Formation energy, volume per atom, density of states near the Fermi level and density of crystals that contain hafnium

The formation energy, volume per atom, density of states near the Fermi level and density given below for 7 crystals that contain hafnium come from calculations with LDA in the unnamed plane-wave code.

```
crystal     structure  formation energy (eV/atom)  volume per atom (Å³)  DOS within 0.2 eV of the Fermi level (states/eV per atom)  density (g/cm³)
Sr2HfNbO6      P4/mmm                      -3.415                  13.1                                                      0.214              6.9
HfTiNbN3         P3m1                      -1.872                  10.2                                                      0.369              9.8
Zr3Hf3C2N2         Pm                      -1.285                  14.1                                                      0.607             10.2
LiHf2          I4/mmm                       0.149                  19.5                                                      0.565             10.3
HfNi5           F-43m                      -0.369                  11.5                                                      1.058             11.3
HfTiTaN3         P3m1                      -1.845                  10.2                                                      0.371             12.2
Hf2Zn          I4/mmm                      -0.175                  18.4                                                      0.801             12.7
```

- There is a general tendency for the volume per atom to be larger where the formation energy is higher.
- HfTiTaN3 and Sr2HfNbO6 go against this tendency: with a formation energy of -1.845 eV/atom, HfTiTaN3 exceeds Sr2HfNbO6 (-3.415 eV/atom) in this respect, yet its volume per atom, 10.2 Å³, is smaller than that of Sr2HfNbO6, 13.1 Å³.
- For the 3 crystals that contain nitrogen, the mean volume per atom comes to 11.5 Å³, and for the rest it comes to 15.6 Å³.

LDA usually gives volumes slightly smaller than measured, and so densities slightly too high.